The table below lists the formation energy and entropy at 298 K of 12 crystals of three elements, which I calculated with PET-OMAD-S in UPET 0.3.1.

| crystal | structure | formation energy (eV/atom) | entropy at 298 K (J/(K·mol of atoms)) |
|---|---|---|---|
| GaIn3Sb4 | P-43m | -0.08 | 43.1 |
| KNa7Se4 | P-43m | -1.03 | 39.0 |
| NbVIr6 | Fm-3m | -0.53 | 33.4 |
| CdZnS2 | R3m | -0.70 | 32.8 |
| Ti3RuOs2 | P-3m1 | -0.70 | 28.1 |
| GaBAs2 | R3m | 0.04 | 25.4 |
| Al3InP4 | P-43m | -0.47 | 24.4 |
| B6Sb5As | Cm | 0.32 | 20.9 |
| YTi3N4 | Pm-3m | -1.74 | 17.4 |
| AlGa2N3 | I-4m2 | -0.90 | 14.7 |
| B2PN | Cm | -0.38 | 8.0 |
| AlB3N4 | P-43m | -1.11 | 5.7 |

Across these crystals, knowing the formation energy told little about the entropy at 298 K. Taking only the 4 crystals that contain nitrogen, I got a mean formation energy of -1.03 eV/atom. The others gave a mean of -0.39 eV/atom.